The following values of elastic constant C11, bulk modulus and maximum zone-centre phonon frequency without LO shift were obtained from PBE calculations in Quantum ESPRESSO for 20 crystals of two elements.

| crystal | C11 (GPa) | bulk modulus (GPa) | max. phonon at Γ, no LO shift (cm⁻¹) |
|---|---|---|---|
| YAu (CsCl type) | 127 | 85.5 | 97 |
| CuCl (zinc blende) | 57 | 49.1 | 134 |
| MgTe2 (Pa-3) | 65 | 38.1 | 211 |
| CaO (rock salt) | 202 | 105.9 | 257 |
| CaF2 (fluorite) | 154 | 78.0 | 306 |
| AlRu (CsCl type) | 317 | 204.6 | 308 |
| Li3Bi (Fm-3m) | 39 | 28.6 | 309 |
| BeTe (zinc blende) | 98 | 57.2 | 457 |
| Si9Pb (I-4) | 140 | 77.6 | 487 |
| NiH (rock salt) | 273 | 199.8 | 525 |
| TaN (WC type) | 637 | 339.9 | 532 |
| WO3 (ReO3 type) | 614 | 233.8 | 557 |
| BeS (zinc blende) | 158 | 93.2 | 561 |
| NbN (I4_1md) | 687 | 313.9 | 570 |
| BSb (zinc blende) | 185 | 98.0 | 582 |
| BAs (zinc blende) | 267 | 131.9 | 680 |
| HfO2 (P4_2/mnm) | 264 | 211.0 | 770 |
| HfO2 (rutile) | 262 | 209.2 | 771 |
| TiO2 (rutile) | 260 | 209.6 | 771 |
| SnC7 (P-43m) | 505 | 265.6 | 1155 |

Of all crystals listed, TaN has the highest bulk modulus (339.9 GPa), while Li3Bi has the lowest (28.6 GPa). The table shows a tendency for the elastic constant C11 to be higher in crystals whose bulk modulus is higher. An exception is found in HfO2 (P4_2/mnm) and AlRu: although the bulk modulus of HfO2 (P4_2/mnm) is higher (211.0 GPa against 204.6 GPa), its elastic constant C11 is lower than that of AlRu (264 GPa against 317 GPa).